The table below lists the calculated substitution energy and change in volume per atom of 8 phosphorus-doped crystals. All values were obtained with PBE in VASP.

| crystal | crystal structure | defect | substitution energy (eV) | change in volume (%) |
|---|---|---|---|---|
| SiC | zinc blende | P-doped, cell of 54 atoms | 1.34 | −0.5 |
| Si9Ge | R3m | P-doped, cell of 30 atoms | 0.35 | −0.9 |
| CrSi2 | P6_422 | P-doped, cell of 27 atoms | 0.84 | 0.0 |
| Si3Sn | R3m | P-doped, cell of 28 atoms | 0.53 | −0.1 |
| MoSn3S8 | R-3m | P-doped, cell of 24 atoms | 1.31 | 0.1 |
| W2MoC3 | P-6m2 | P-doped, cell of 24 atoms | 0.99 | 3.4 |
| ZrTiPb2O6 | Pmm2 | P-doped, cell of 30 atoms | 5.11 | 8.1 |
| ZnBeS2 | P3m1 | P-doped, −3% biaxial strain in the (0001) plane, cell of 36 atoms | 2.49 | 0.4 |

Of all entries, P-doped Si9Ge shows the lowest substitution energy, 0.35 eV, and P-doped ZrTiPb2O6 the highest, 5.11 eV. The substitution energy and the change in volume per atom tend to rise together: a higher substitution energy usually comes with a larger change in volume per atom. Not every pair follows the rule. For P-doped SiC the substitution energy is 1.34 eV and for P-doped CrSi2 it is 0.84 eV, yet the change in volume per atom of P-doped SiC (−0.5 %) is smaller than that of P-doped CrSi2 (0.0 %).

Each defect is taken as neutral, and its energy is computed for atoms exchanged with the pure elements.